Volume per atom, maximum zone-centre phonon frequency without LO shift and density of crystals of three elements

For 6 crystals of three elements, volume per atom, maximum zone-centre phonon frequency without LO shift and density were calculated with GFN1-xTB, using tblite. The results are collected below. Mean atomic masses are taken from the formulas, not from the calculations.

```
crystal	structure	mean atomic mass (u)	volume per atom (Å³)	max. phonon at Γ, no LO shift (cm⁻¹)	density (g/cm³)
In5SbAs4	Imm2	100	29.29	231.1	5.645
Si2Ge7Sn3	Cm	77	25.67	328.5	4.964
Ga7BAs8	Pm	69	22.39	490.6	5.090
Ga3AlAs4	R3m	67	23.43	330.9	4.746
YGa5N6	Cm	43	12.75	593.8	5.663
ScB5P6	P-62m	24	15.41	877.8	2.557
```

ScB5P6 has the highest maximum zone-centre phonon frequency without LO shift in the table (877.8 cm⁻¹), and In5SbAs4 has the lowest maximum zone-centre phonon frequency without LO shift (231.1 cm⁻¹). For most crystals, the higher the mean atomic mass, the lower the maximum zone-centre phonon frequency without LO shift. Ga7BAs8 and Ga3AlAs4 go against this. Ga7BAs8 has the higher mean atomic mass (69 u against 67 u), yet its maximum zone-centre phonon frequency without LO shift, 490.6 cm⁻¹, is higher than that of Ga3AlAs4, 330.9 cm⁻¹. Splitting the table by whether the crystals contain arsenic gives a mean maximum zone-centre phonon frequency without LO shift of 350.9 cm⁻¹ for those 3 and 600.0 cm⁻¹ for the others.